## Band gap, electron affinity and ionisation energy for films that contain tellurium: calculated values

The table below gives the band gap, electron affinity and ionisation energy of 6 films that contain tellurium, as calculated with revPBE+D3(BJ) in Quantum ESPRESSO. The calculations were done on structures that had previously been relaxed with PBE.

```
crystal             crystal structure                    film  band gap (eV)  electron affinity (eV)  ionisation energy (eV)
Mg2Zn2HgTe5(11-20)                R3m                   9.0 Å           1.60                   3.724                   5.327
MgTe2(111)                       Pa-3                  12.3 Å           0.75                   4.760                   5.507
BaTe(110)                   rock salt                  12.5 Å           1.34                   2.424                   3.760
MgSnTeC(11-20)                      –  8 Å, Te at the surface           0.22                   4.232                   4.452
ZnTe(110)                           –  9 Å, Te at the surface           1.83                   3.329                   5.158
Zn2TeSe(110)                        –  9 Å, Se at the surface           1.41                   3.947                   5.358
```

Where the electron affinity is larger, the ionisation energy is mostly higher too. Against this tendency, MgSnTeC(11-20) has a larger electron affinity than Mg2Zn2HgTe5(11-20) (4.232 eV against 3.724 eV) and still a lower ionisation energy (4.452 eV against 5.327 eV). The ionisation energy is highest for MgTe2(111) (5.507 eV) and lowest for BaTe(110) (3.760 eV).